# Results for sheets that contain selenium: effective hole mass and effective electron mass

The table lists the effective hole mass and effective electron mass of 6 sheets that contain selenium, calculated with PBE+D3 in CP2K 2026.2. Before these calculations, all structures were relaxed with PBE+D3(BJ).

\begin{tabular}{lrrr}
\hline
crystal & form & hole mass (mₑ) & electron mass (mₑ) \\
\hline
Bi2Sb2Te2Se3S & 2 layers & 0.8 & 0.11 \\
GaSe & 4 layers & 1.7 & 0.13 \\
Ga3InSe4 & 2 layers & 1.8 & 0.14 \\
GaIn3Se4 & 2 layers & 2.1 & 0.15 \\
In6Se5S & 2 layers & 2.2 & 0.16 \\
In2SeS & single layer & 4.0 & 0.22 \\
\hline
\end{tabular}

In2SeS marks the upper end of the effective hole mass range with 4.0 mₑ, and Bi2Sb2Te2Se3S the lower end with 0.8 mₑ. Every crystal holds the same position in the effective hole mass ranking as in the effective electron mass ranking.